Crystals that contain carbon, density, volume per atom, formation energy and density of states near the Fermi level

I ran PBEsol calculations in SIESTA for 8 crystals that contain carbon, and the table collects their density, volume per atom, formation energy and density of states near the Fermi level.

| crystal | structure | density (g/cm³) | volume per atom (Å³) | formation energy (eV/atom) | DOS within 0.2 eV of the Fermi level (states/eV per atom) |
|---|---|---|---|---|---|
| Si5C3 | Pm | 2.9 | 12.556 | 0.16 | 0.153 |
| GaMo2C | P6_3/mmc | 8.7 | 13.103 | −0.20 | 0.552 |
| Li6CO | P-6m2 | 1.5 | 9.844 | −0.38 | 0.124 |
| NbWC | P4/nmm | 12.4 | 12.939 | −0.42 | 0.490 |
| TiTaC | P-3m1 | 10.1 | 13.229 | −0.65 | 0.875 |
| Ti2VC3 | I4/mmm | 5.3 | 9.545 | −0.84 | 0.347 |
| TaMo2CN2 | P-6m2 | 11.2 | 10.242 | −0.92 | 0.303 |
| Ti4CN | I-4m2 | 4.7 | 12.742 | −1.16 | 0.517 |

Of all entries, TiTaC has the largest volume per atom, at 13.229 Å³, and Ti2VC3 has the smallest, at 9.545 Å³. I see a general tendency for a higher density of states near the Fermi level to go with a larger volume per atom. One exception is Ti2VC3: its density of states near the Fermi level is higher than that of Si5C3 (0.347 states/eV per atom against 0.153 states/eV per atom), yet its volume per atom is smaller (9.545 Å³ against 12.556 Å³).